## Calculated maximum atomic spin moment and formation energy for crystals that contain silver

Calculations with PBE in SIESTA 5.4.2 were carried out for 7 crystals that contain silver, and the resulting maximum atomic spin moment and formation energy are collected in the table.

| crystal | structure | max. spin moment of an atom (μB) | formation energy (eV/atom) |
|---|---|---|---|
| Ni3Ag | Cmmm | 0.59 | 0.2752 |
| Co2CuAg | P4mm | 1.67 | 0.2139 |
| Fe4Co2AgAu | Pmmm | 2.81 | 0.1631 |
| MnAl4Ag | I4/mmm | 1.38 | 0.0115 |
| CoAgBr2 | R3m | 1.88 | -0.0742 |
| V3MnAg2O8 | R3m | 4.46 | -1.7377 |
| CaYCuAgO5 | P4mm | 0.00 | -1.7470 |

The smallest maximum atomic spin moment is obtained for CaYCuAgO5 (0.00 μB) and the largest maximum atomic spin moment for V3MnAg2O8 (4.46 μB). Within this table, formation energy cannot be predicted from maximum atomic spin moment in any evident way.